Crystals of space group C2/m and their calculated maximum zone-centre phonon frequency without LO shift and minimum optical phonon frequency

The table below lists the maximum zone-centre phonon frequency without LO shift and minimum optical phonon frequency of 13 crystals of space group C2/m, calculated at the PBEsol level with the unnamed plane-wave code.

```
crystal        max. phonon at Γ, no LO shift (cm⁻¹)  min. optical phonon at Γ (cm⁻¹)
CaC2                                        1885.97                            92.72
SrC2                                        1877.77                            59.53
BaC2                                        1858.03                            37.20
NbGaO4                                       903.94                           106.66
V2GeC                                        739.34                            89.47
Ta2WC3                                       707.58                            68.26
Y2ScCu3O6                                    681.94                            33.02
WMo5N6                                       633.18                           119.61
Y3Sc4N7                                      609.30                           142.56
BaW2S6                                       416.56                            19.05
ZrTa2CrW2                                    372.81                            95.47
Sr2CaMgCu4As4                                240.12                            66.88
GaInSe3                                      226.10                           −39.95
```

The minimum optical phonon frequency ranges from −39.95 cm⁻¹ for GaInSe3 to 142.56 cm⁻¹ for Y3Sc4N7. The minimum optical phonon frequency does not follow the maximum zone-centre phonon frequency without LO shift in any evident way across this set. The series CaC2 92.72 cm⁻¹, SrC2 59.53 cm⁻¹, BaC2 37.20 cm⁻¹ shows a minimum optical phonon frequency that decreases with every step down the group of the changing element. Imaginary phonon frequencies are reported in the table as negative numbers. Where they occur, the structure is not dynamically stable in the form considered.